# Calculated shear modulus and Poisson's ratio for crystals that contain copper

For 11 crystals that contain copper, the shear modulus and Poisson's ratio were calculated with EAM, using LAMMPS. The results are collected in the table that follows.

```json
[
  {"crystal": "Ti2Cu3Ag (P3m1)", "shear modulus (GPa)": 32.6, "Poisson's ratio": 0.361},
  {"crystal": "CoNiCu2 (I-4m2)", "shear modulus (GPa)": 68.0, "Poisson's ratio": 0.298},
  {"crystal": "AlCu2Ag (Pm)", "shear modulus (GPa)": 31.7, "Poisson's ratio": 0.377},
  {"crystal": "Co5CuAg6 (P3m1)", "shear modulus (GPa)": 45.5, "Poisson's ratio": 0.352},
  {"crystal": "CoNiCuPt (Pmmm)", "shear modulus (GPa)": 58.6, "Poisson's ratio": 0.359},
  {"crystal": "CoCu7 (P-6m2)", "shear modulus (GPa)": 48.9, "Poisson's ratio": 0.343},
  {"crystal": "AlNiCuPt (F-43m)", "shear modulus (GPa)": 30.6, "Poisson's ratio": 0.405},
  {"crystal": "Co4NiCu5Pt2 (Pmm2)", "shear modulus (GPa)": 55.5, "Poisson's ratio": 0.346},
  {"crystal": "Cu3Ag3Pt (Cmcm)", "shear modulus (GPa)": 35.1, "Poisson's ratio": 0.350},
  {"crystal": "Al2Cu (I4/mmm)", "shear modulus (GPa)": 72.0, "Poisson's ratio": 0.322},
  {"crystal": "CuAg (P3m1)", "shear modulus (GPa)": 46.2, "Poisson's ratio": 0.351}
]
```

The Poisson's ratio ranges from 0.298 for CoNiCu2 to 0.405 for AlNiCuPt. Crystals with a higher shear modulus tend, on the whole, to have a lower Poisson's ratio. The tendency does not hold everywhere. For CoNiCuPt, the shear modulus is 58.6 GPa, above the 35.1 GPa of Cu3Ag3Pt, but the Poisson's ratio of CoNiCuPt, 0.359, is higher than that of Cu3Ag3Pt, 0.350.